For 8 point defects in crystals that contain magnesium, the table gives the defect formation energy and gap between filled and empty levels. The calculations used PBEsol as implemented in the unnamed plane-wave code.

| crystal | crystal structure | defect | defect formation energy (eV) | gap between filled and empty levels (eV) |
|---|---|---|---|---|
| MgAlGaSe4 | I-4 | Ga-on-Al antisite, cell of 35 atoms | 0.65 | 2.1 |
| Mg3Sb2 | P-3m1 | Mg interstitial, −1.5% biaxial strain in the (0001) plane, cell of 46 atoms | 1.13 | 0.0 |
| Mg2HfSiO6 | R3 | Mg-on-Si antisite, cell of 40 atoms | 5.62 | 0.0 |
| Mg2SnS3 | Immm | S vacancy (site 2 of 2), cell of 29 atoms | 3.01 | 0.3 |
| NaMgBO3 | C2/c | Mg-on-Na antisite, cell of 36 atoms | 2.12 | 0.0 |
| MgTe | NiAs type | O interstitial, cell of 49 atoms | -1.71 | 1.1 |
| MgZn6Te7 | R3m | Zn vacancy (site 5 of 6), cell of 41 atoms | 2.25 | 0.0 |
| MgCdI4 | – | Mg-on-Cd antisite, sheet, cell of 36 atoms | -1.53 | 2.4 |

The defect formation energy ranges from -1.71 eV for the O interstitial in MgTe to 5.62 eV for the Mg-on-Si antisite in Mg2HfSiO6. Crystals with a larger gap between filled and empty levels mostly have a lower defect formation energy. The tendency does not hold for the S vacancy in Mg2SnS3 and the Mg interstitial in Mg3Sb2. Although the gap between filled and empty levels of the S vacancy in Mg2SnS3 is larger (0.3 eV against 0.0 eV), its defect formation energy is higher (3.01 eV against 1.13 eV). Defect energies are given for neutral defects, with atoms exchanged with the pure elements.